The table below lists the formation energy and net spin moment per atom of 15 crystals of four elements, calculated with PBEsol in VASP. The mean atomic mass listed in the table follows from the composition and requires no calculation.

```
crystal              mean atomic mass (u)  formation energy (eV/atom)  net moment per atom (μB)
HfMn3Fe3Ge6 (P2)                       73                       -0.35                     0.741
Ti2VWO8 (Pmmm)                         38                       -2.66                     0.121
SmCoAsF (P4/nmm)                       76                       -1.93                     1.562
La2VZnO6 (P4/mmm)                      49                       -2.77                     0.083
Fe2CoNiB4 (Pm)                         34                       -0.44                     0.143
CeIn3Hg2Rh (P-4m2)                    141                       -0.35                     0.101
MgCdCo2O4 (Pm)                         40                       -1.20                     0.754
ZnFe2Co4Si (P4/nmm)                    55                       -0.26                     1.247
MnNi2Pd2Pt3 (Cmmm)                    121                       -0.10                     0.650
TaFePb2O6 (C2/m)                       75                       -1.82                     0.500
LaTiAl2O6 (P4/nbm)                     34                       -3.00                     0.100
YV3Mn3Ge6 (P6mm)                       65                       -0.43                     0.446
TiAl3Co3W (R-3m)                       61                       -0.20                     0.126
Hf3Co3Si2Ge (P-6)                      93                       -0.82                     0.000
SrEuAsI (R3m)                         110                       -1.52                     1.747
```

No clear relation between the formation energy and the net spin moment per atom is apparent in these data. Of all entries, SrEuAsI shows the largest net spin moment per atom, 1.747 μB, and Hf3Co3Si2Ge the smallest, 0.000 μB.

Whether each of these crystals can actually be prepared lies outside the scope of such calculations, and several of them are known only as hypothetical structures.